## Comparing lattice parameter a and formation energy across crystals of space group Pm-3n

I calculated the lattice parameter a and formation energy of 12 crystals of space group Pm-3n with SevenNet-0. The program used was SevenNet. The results are collected in the table.

| crystal | a (Å) | formation energy (eV/atom) |
|---|---|---|
| Fe3As | 4.614 | −0.1033 |
| Cr3Pt | 4.674 | −0.1074 |
| Cu3As | 4.741 | 0.0908 |
| VSi3 | 4.757 | −0.1180 |
| ReMo3 | 5.022 | −0.1012 |
| Nb3Os | 5.180 | −0.2584 |
| Nb3Ir | 5.186 | −0.4035 |
| Ta3Sb | 5.302 | −0.1076 |
| Nb3Bi | 5.398 | 0.0828 |
| Zr3Sn | 5.650 | −0.3609 |
| MgZr3 | 5.662 | 0.0519 |
| Zr3Tl | 5.690 | −0.0713 |

Zr3Tl has a lattice parameter a of 5.690 Å. This is the largest lattice parameter a in the table. Fe3As has the smallest lattice parameter a, at 4.614 Å. There is no obvious pattern linking the formation energy to the lattice parameter a in these data. I split the table into two groups. The 3 crystals that contain zirconium have a mean lattice parameter a of 5.667 Å. For the rest, the mean is 4.986 Å.